This table holds calculated band gaps for 10 crystals that contain lead. The method was r2SCAN+rVV10, and the program VASP. Before these calculations, the structures were relaxed with PBE, which is not the method used here. Unlike the other columns, the mean atomic mass was not calculated but derived from the formula. The calculations do not establish that every one of these crystals can be produced. Some of them exist only on paper.

| crystal | structure | mean atomic mass (u) | band gap (eV) |
|---|---|---|---|
| HfSnPb2O6 | R3m | 81 | 3.407 |
| TiSnPb2O6 | Fm-3m | 68 | 2.978 |
| ZrHfPb2O6 | P4mm | 78 | 2.563 |
| SnPbO2 | R3m | 89 | 1.362 |
| SrCd4PbO6 | Cmmm | 70 | 0.571 |
| HgPbS2 | R-3m | 118 | 0.315 |
| PbCO4 | I4_1md | 47 | 0.301 |
| Mn2Al2GaPb | P4mm | 73 | 0.000 |
| BaRuSnPbO6 | I-4 | 66 | 0.000 |
| Li2InPb | Heusler | 84 | 0.000 |

The mean band gap is 1.597 eV among the 7 crystals that contain oxygen and 0.105 eV among the remainder. In this table the band gap and the mean atomic mass show no clear relation.